### Density and lattice parameter a of crystals of space group P4mm

Values for density and lattice parameter a of 11 crystals of space group P4mm come from r2SCAN+D3(BJ) calculations run in VASP.

```
crystal   density (g/cm³)  a (Å)
MgGeO3              4.346   3.47
Cu2TeS              6.239   3.70
MgSnO3              4.688   3.72
CuSnO2              5.640   3.79
CuSn5O6             6.295   3.80
CdCuSnO3            7.293   3.80
MgSn5O6             5.709   3.82
CdSn5O6             6.484   3.82
MgHfO3              6.213   3.95
MgCdSnO3            5.347   4.00
SrSnO2              5.884   4.09
```

The density says little about the lattice parameter a here. Split the table: the 5 crystals that contain magnesium average 5.261 g/cm³ in density, the others 6.306 g/cm³.